This entry collects density, mean nearest-neighbour distance and band gap for 13 crystals that contain cadmium. The values come from PBEsol+D3 calculations carried out in SIESTA 5.4.2. The mean atomic mass is not a calculated result but follows directly from the formula.

| crystal | structure | mean atomic mass (u) | density (g/cm³) | mean nearest-neighbour distance (Å) | band gap (eV) |
|---|---|---|---|---|---|
| Mg2CdS3 | Cmc2_1 | 42.87 | 3.074 | 2.453 | 2.7 |
| MgCdCl4 | C2/m | 46.42 | 3.407 | 2.538 | 4.0 |
| Al2CdSe4 | I-4 | 68.89 | 4.591 | 2.444 | 2.1 |
| MgCd2Te3 | P3m1 | 105.32 | 5.261 | 2.779 | 1.3 |
| Cd2SeS | P-4m2 | 83.96 | 5.391 | 2.540 | 0.9 |
| Cd2TeS | P-4m2 | 96.12 | 5.598 | 2.596 | 0.6 |
| BaSrCd4P4 | C2/m | 79.85 | 5.657 | 2.708 | 0.9 |
| ZnCdTe2 | R3m | 108.25 | 5.865 | 2.675 | 0.9 |
| CdI2 | P6_3mc | 122.07 | 5.915 | 2.974 | 2.1 |
| Zn3CdO4 | Cm | 46.57 | 6.098 | 1.987 | 0.4 |
| Zn2CdO3 | Cmc2_1 | 48.53 | 6.219 | 1.998 | 0.4 |
| ZnCdO2 | P3m1 | 52.45 | 6.305 | 2.027 | 0.0 |
| CdHg2Se3 | Cm | 125.08 | 7.402 | 2.622 | 0.0 |

Where the density is higher, the band gap is usually smaller, although the relation is not strict. CdI2 and Cd2SeS run against this trend. The density of CdI2 is higher (5.915 g/cm³ versus 5.391 g/cm³), while its band gap is larger (2.1 eV versus 0.9 eV).